### Maximum shift of a host atom, defect formation energy and outward shift of the neighbours in a set of point defects in crystals that contain tungsten

For 17 point defects in crystals that contain tungsten, the maximum shift of a host atom, defect formation energy and outward shift of the neighbours given below were calculated with PET-OMat-S+D3(BJ) using UPET.

| crystal | crystal structure | defect | max. shift of a host atom (Å) | defect formation energy (eV) | mean outward shift of neighbours (Å) |
|---|---|---|---|---|---|
| WMoS4 | R3m | W-on-Mo antisite, cell of 24 atoms | 0.00 | 0.2 | 0.00 |
| W2Mo2Se5S3 | P3m1 | W-on-Mo antisite (next to 3 S and 3 Se), cell of 36 atoms | 0.01 | 0.3 | 0.00 |
| W4SeS7 | P3m1 | S vacancy (site 1 of 7), cell of 47 atoms | 0.04 | 3.6 | -0.03 |
| W3MoSe3S5 | Cm | S vacancy (site 5 of 5), cell of 23 atoms | 0.04 | 3.6 | -0.01 |
| WMo3Se3S5 | P3m1 | Se vacancy (site 2 of 3), cell of 35 atoms | 0.05 | 3.0 | 0.01 |
| WMo3Se8 | P-6m2 | Se vacancy (site 4 of 4), cell of 47 atoms | 0.05 | 3.3 | -0.02 |
| W4Se3S5 | P3m1 | Se vacancy (site 3 of 3), cell of 35 atoms | 0.07 | 3.1 | -0.06 |
| W3MoSe7S | P3m1 | Se vacancy (site 5 of 7), cell of 35 atoms | 0.07 | 3.2 | 0.00 |
| W2Mo2Se7S | P3m1 | S-on-W antisite (next to 3 S and 3 Se), cell of 36 atoms | 0.10 | 4.5 | 0.06 |
| WMoTeS3 | P3m1 | S vacancy (site 1 of 3), cell of 23 atoms | 0.11 | 3.5 | 0.01 |
| WMo3Se2S6 | P3m1 | S vacancy (site 5 of 6), cell of 35 atoms | 0.11 | 3.4 | 0.02 |
| WMoSe3S | P3m1 | Mo vacancy, cell of 23 atoms | 0.14 | 5.5 | -0.03 |
| WMoTe2Se2 | P3m1 | Mo vacancy, cell of 23 atoms | 0.16 | 3.6 | -0.04 |
| W2SeS3 | P3m1 | Se-on-W antisite (next to 3 S and 3 Se), cell of 24 atoms | 0.16 | 5.2 | 0.10 |
| WMoTeSe3 | P3m1 | Se-on-W antisite (next to 6 Se), cell of 36 atoms | 0.17 | 3.9 | 0.12 |
| W4Se7S | P3m1 | Se-on-W antisite (site 1 of 4), cell of 36 atoms | 0.17 | 4.6 | 0.12 |
| WMo3Se6S2 | Cm | Mo vacancy (site 3 of 3), cell of 23 atoms | 0.24 | 5.1 | -0.05 |

The Mo vacancy in WMo3Se6S2 has the largest maximum shift of a host atom in the table, 0.24 Å, and the W-on-Mo antisite in WMoS4 the smallest, 0.00 Å. A larger maximum shift of a host atom tends to go with a higher defect formation energy in this table. The Se vacancy in W4Se3S5 and the S vacancy in W4SeS7 go against this tendency: the Se vacancy in W4Se3S5 has the larger maximum shift of a host atom (0.07 Å against 0.04 Å), yet its defect formation energy, 3.1 eV, is lower than that of the S vacancy in W4SeS7, 3.6 eV. Each defect energy is for a neutral defect, with the pure elements as the source and sink of atoms.